### Table of outward shift of the neighbours and defect formation energy for silicon vacancies in crystals that contain carbon

Calculated values (PET-OMAD-S, UPET) of the outward shift of the neighbours and defect formation energy for 12 silicon vacancies in crystals that contain carbon follow.

```json
[
  {"crystal": "Si7C3", "crystal structure": "R3m", "defect": "Si vacancy (site 7 of 7), cell of 29 atoms", "mean outward shift of neighbours (Å)": -0.04, "defect formation energy (eV)": -0.51},
  {"crystal": "Si2Ge5C", "crystal structure": "P3m1", "defect": "Si vacancy (next to 4 Ge), −0.5% biaxial strain in the (0001) plane, cell of 31 atoms", "mean outward shift of neighbours (Å)": -0.31, "defect formation energy (eV)": 1.64},
  {"crystal": "Si3SnC4", "crystal structure": "Cm", "defect": "Si vacancy (site 3 of 3), cell of 31 atoms", "mean outward shift of neighbours (Å)": 0.47, "defect formation energy (eV)": 6.87},
  {"crystal": "Si7C", "crystal structure": "P-43m", "defect": "Si vacancy (next to 1 C), cell of 31 atoms", "mean outward shift of neighbours (Å)": 0.35, "defect formation energy (eV)": 2.20},
  {"crystal": "Si8GeC7", "crystal structure": "Pm", "defect": "Si vacancy (site 4 of 8), cell of 31 atoms", "mean outward shift of neighbours (Å)": 0.28, "defect formation energy (eV)": 5.85},
  {"crystal": "SiC", "crystal structure": "R3m", "defect": "Si vacancy (site 5 of 5), cell of 39 atoms", "mean outward shift of neighbours (Å)": 0.20, "defect formation energy (eV)": 6.96},
  {"crystal": "Al8Si3C3", "crystal structure": "C2/m", "defect": "Si vacancy (7-fold site), cell of 27 atoms", "mean outward shift of neighbours (Å)": -0.20, "defect formation energy (eV)": 0.39},
  {"crystal": "Si3GeSnC3", "crystal structure": "P3m1", "defect": "Si vacancy (site 3 of 3), cell of 31 atoms", "mean outward shift of neighbours (Å)": 0.24, "defect formation energy (eV)": 5.13},
  {"crystal": "Si2GeC", "crystal structure": "P6_3mc", "defect": "Si vacancy (4-fold site), cell of 31 atoms", "mean outward shift of neighbours (Å)": 0.11, "defect formation energy (eV)": 0.02},
  {"crystal": "Si5GeSnC5", "crystal structure": "P3m1", "defect": "Si vacancy (site 2 of 5), cell of 35 atoms", "mean outward shift of neighbours (Å)": 0.47, "defect formation energy (eV)": 6.72},
  {"crystal": "TaSiC2", "crystal structure": "P3m1", "defect": "Si vacancy (site 2 of 4), cell of 47 atoms", "mean outward shift of neighbours (Å)": 0.48, "defect formation energy (eV)": 6.43},
  {"crystal": "Si5Sn2C", "crystal structure": "Cmm2", "defect": "Si vacancy (site 2 of 3), cell of 31 atoms", "mean outward shift of neighbours (Å)": -0.35, "defect formation energy (eV)": 0.91}
]
```

Outward shift of the neighbours and defect formation energy tend to rise together in this table. An exception: the Si vacancy in Si7C3, with outward shift of the neighbours -0.04 Å, has a defect formation energy of -0.51 eV, while the Si vacancy in Si5Sn2C, with outward shift of the neighbours -0.35 Å, has 0.91 eV. So the Si vacancy in Si7C3 has the larger outward shift of the neighbours, but its defect formation energy is lower. The Si vacancy in Si7C has a larger outward shift of the neighbours than the Si vacancy in SiC (0.35 Å against 0.20 Å), yet a lower defect formation energy (2.20 eV against 6.96 eV). This pair is a further exception. Outward shift of the neighbours ranges from -0.35 Å for the Si vacancy in Si5Sn2C to 0.48 Å for the Si vacancy in TaSiC2. The energies are for neutral defects, with the pure elements as the source and sink of atoms.